# Substitution energy, distance to the site's neighbours and change in volume per atom across a set of point defects in crystals that contain oxygen

Here we look at 9 point defects in crystals that contain oxygen. For each one, the table gives the substitution energy, distance to the site's neighbours and change in volume per atom, calculated with MACE-MPA-0 using MACE.

```
crystal     crystal structure                      defect  substitution energy (eV)  mean distance to neighbours (Å)  change in volume (%)
BaTiO3                    R3m  Ge-doped, cell of 35 atoms                      8.45                           2.4630                   7.3
SrSiO3                   C2/c   H-doped, cell of 30 atoms                      4.90                           1.5024                   1.3
AlGaO3                     Cm  Cl-doped, cell of 30 atoms                      4.22                           2.2210                   3.7
AlGa3O6                    R3  Sn-doped, cell of 40 atoms                      1.38                           2.0926                   2.2
MgTiB2O6                  R-3  Al-doped, cell of 40 atoms                      1.22                           1.9523                  -0.3
Ti4Cu2O                 F-43m  Li-doped, cell of 28 atoms                      0.82                           2.4899                   0.3
ScGaSiGeO7                 P1   B-doped, cell of 44 atoms                     -0.30                           1.5025                  -3.1
BaLaGaO4           P2_12_12_1  Al-doped, cell of 28 atoms                     -2.79                           1.7899                  -0.8
Re2PbO6                  R-3m  Al-doped, cell of 27 atoms                     -3.72                           1.9206                  -2.8
```

As a rule, crystals with a larger change in volume per atom also have a higher substitution energy, though the rule does not hold in every case. One exception is given by Cl-doped AlGaO3 and H-doped SrSiO3, with values of change in volume per atom of 3.7 % and 1.3 % and values of substitution energy of 4.22 eV and 4.90 eV. Here the crystal with the larger change in volume per atom, Cl-doped AlGaO3, has the lower substitution energy. The crystal with the highest substitution energy is Ge-doped BaTiO3 (8.45 eV), and the one with the lowest substitution energy is Al-doped Re2PbO6 (-3.72 eV).